# Volume per atom, effective hole mass and effective electron mass for a set of crystals of four elements

The values below are calculated, not measured. They give the volume per atom, effective hole mass and effective electron mass of 8 crystals of four elements, from PBEsol runs in VASP 6.6.1.

\begin{tabular}{lrrr}
\hline
crystal & volume per atom (Å³) & hole mass (mₑ) & electron mass (mₑ) \\
\hline
Rb2SnPbCl6 (P4/m) & 32.5 & 0.2 & 0.245 \\
CuTeCN (P6\_3mc) & 22.8 & 0.3 & 0.668 \\
SiGeSnN4 (Cm) & 10.4 & 0.6 & 0.282 \\
Y2Sc2GaN5 (R3m) & 12.1 & 0.6 & 0.264 \\
Li2YTe2F (Cmmm) & 26.1 & 0.5 & 0.317 \\
Sc2Al5InO12 (R3) & 9.6 & 2.6 & 0.513 \\
ZrSi2GeO8 (P2/m) & 9.4 & 1.5 & 0.710 \\
HfSiGeN4 (Cm) & 10.7 & 0.7 & 0.234 \\
\hline
\end{tabular}

Rb2SnPbCl6 has the largest volume per atom in the table, 32.5 Å³. ZrSi2GeO8 has the smallest, 9.4 Å³. The table shows a trend. When the effective hole mass is larger, the volume per atom is mostly smaller. CuTeCN and Li2YTe2F are a counterexample. With 0.5 mₑ against 0.3 mₑ, Li2YTe2F has the larger effective hole mass. But its volume per atom is larger: 26.1 Å³, against 22.8 Å³ for CuTeCN. The volume per atom averages 10.2 Å³ over the 3 crystals that contain germanium. Over the other crystals it averages 20.6 Å³.